## Computed maximum gap near the Fermi level and maximum atomic spin moment of selected point defects in crystals that contain fluorine

The maximum gap near the Fermi level and maximum atomic spin moment of 9 point defects in crystals that contain fluorine were calculated with HSE06@PBE, using GPAW, and are collected in the table. The calculations used structures previously relaxed with PBE.

| crystal | crystal structure | defect | max. gap near the Fermi level (eV) | max. spin moment of an atom (μB) |
|---|---|---|---|---|
| CdPtF6 | R-3 | Bi-doped, cell of 32 atoms | 2.6 | 0.18 |
| AlTlF4 | I4/mcm | Ge-doped, cell of 24 atoms | 2.8 | 0.30 |
| BaIF | P4/nmm | Te-doped, cell of 24 atoms | 3.1 | 0.33 |
| KBe2BO3F2 | R32 | Ge-doped, cell of 36 atoms | 3.5 | 0.20 |
| MgSbF5 | P2_1/c | Ag-doped, cell of 28 atoms | 3.8 | 0.53 |
| Rb2SnF6 | P-3 | F vacancy, cell of 26 atoms | 4.1 | 0.26 |
| NaYF4 | R-3m | 6.25% O | 4.9 | 0.47 |
| CaF2 | Pnma | Ag-doped, cell of 24 atoms | 4.9 | 0.55 |
| RbBiF6 | R-3 | F interstitial, +2% biaxial strain in the (0001) plane, cell of 25 atoms | 5.3 | 0.38 |

In most cases, the maximum atomic spin moment is larger where the maximum gap near the Fermi level is larger. The tendency does not hold for Ge-doped KBe2BO3F2 relative to Ge-doped AlTlF4: with 3.5 eV against 2.8 eV, Ge-doped KBe2BO3F2 has the larger maximum gap near the Fermi level, but its maximum atomic spin moment of 0.20 μB is smaller than that of Ge-doped AlTlF4, 0.30 μB. The maximum gap near the Fermi level ranges from 2.6 eV for Bi-doped CdPtF6 to 5.3 eV for the F interstitial in RbBiF6.